### Computed volume per atom, formation energy and maximum zone-centre phonon frequency without LO shift for a set of crystals of space group R3m

The table lists the volume per atom, formation energy and maximum zone-centre phonon frequency without LO shift of 10 crystals of space group R3m. We calculate all values with SevenNet-0 in SevenNet.

\begin{tabular}{lrrr}
\hline
crystal & volume per atom (Å³) & formation energy (eV/atom) & max. phonon at Γ, no LO shift (cm⁻¹) \\
\hline
TiCrCN & 9.115 & -0.7914 & 796 \\
Sc3InBN5 & 10.329 & -0.7683 & 695 \\
Ge9Sn & 25.010 & 0.0177 & 204 \\
ZnSiN2 & 10.818 & -0.5417 & 946 \\
NaSbSeO & 19.686 & -0.8319 & 266 \\
Nb3AlRu8 & 15.503 & -0.0598 & 352 \\
Si3Ge2Sn2C3 & 16.501 & 0.2985 & 825 \\
Si6GeC7 & 10.742 & -0.1764 & 833 \\
Ba3Na2Sr3 & 53.619 & 0.0119 & 97 \\
Zn4PbS5 & 22.440 & -0.7044 & 314 \\
\hline
\end{tabular}

A higher maximum zone-centre phonon frequency without LO shift mostly goes with a smaller volume per atom in this set. ZnSiN2 and TiCrCN illustrate a departure: the maximum zone-centre phonon frequency without LO shift is 946 cm⁻¹ for ZnSiN2 and 796 cm⁻¹ for TiCrCN, but the volume per atom of ZnSiN2 (10.818 Å³) is larger than that of TiCrCN (9.115 Å³). Another exception involves Sc3InBN5 and Si3Ge2Sn2C3. Here Si3Ge2Sn2C3 shows the higher maximum zone-centre phonon frequency without LO shift, 825 cm⁻¹ against 695 cm⁻¹, and nevertheless a larger volume per atom, 16.501 Å³ against 10.329 Å³ for Sc3InBN5. ZnSiN2 has the highest maximum zone-centre phonon frequency without LO shift in the table (946 cm⁻¹), and Ba3Na2Sr3 has the lowest maximum zone-centre phonon frequency without LO shift (97 cm⁻¹).